## Crystals of space group P4/nmm: lattice thermal conductivity at 300 K and effective electron mass

The table below lists lattice thermal conductivity at 300 K and effective electron mass for 7 crystals of space group P4/nmm, calculated with r2SCAN in VASP.

| crystal | lattice thermal conductivity at 300 K (W/(m K)) | electron mass (mₑ) |
|---|---|---|
| KMgSb | 3.78 | 0.3 |
| CsCdP | 2.14 | 0.3 |
| KCdP | 2.75 | 0.2 |
| RbCdP | 2.64 | 0.2 |
| CsMgSb | 2.21 | 0.3 |
| CaHgF4 | 2.77 | 0.6 |
| RbMgSb | 3.12 | 0.3 |

Effective electron mass and lattice thermal conductivity at 300 K show no clear relation in this table.